Below are density of states near the Fermi level and defect formation energy of 8 point defects in crystals that contain tin, all computed with PBEsol using SIESTA 5.4.2.

```
crystal,crystal structure,defect,DOS within 0.4 eV of the Fermi level (states/eV per atom),defect formation energy (eV)
ScSn3,P6_3/mmc,"Sc vacancy, cell of 23 atoms",0.547,1.46
In2Ag9Sn,Cmmm,"Ag vacancy (site 2 of 4), cell of 23 atoms",0.314,0.75
In3Au2Sn,R3m,"Au-on-In antisite (site 1 of 3), cell of 24 atoms",0.348,0.40
Si4GeSn5,R3m,"Si vacancy (next to 3 Ge and 1 Sn), cell of 29 atoms",0.237,-0.73
Ni3Sn,Pmmn,"Ni vacancy (site 1 of 2), cell of 31 atoms",0.816,0.79
Pt10Si2SnPb,Pmmm,"Sn-on-Si antisite, cell of 28 atoms",0.208,2.57
CoCuSn2,P-3m1,"Cu-on-Co antisite, cell of 36 atoms",0.595,0.03
Si2GeSn,P3m1,"Si-on-Sn antisite, cell of 36 atoms",0.075,-0.37
```

The defect formation energy spans from -0.73 eV for the Si vacancy in Si4GeSn5 to 2.57 eV for the Sn-on-Si antisite in Pt10Si2SnPb. In this set, the defect formation energy does not follow the density of states near the Fermi level in any clear way. Neutral defects only. Atoms are exchanged with the pure elements.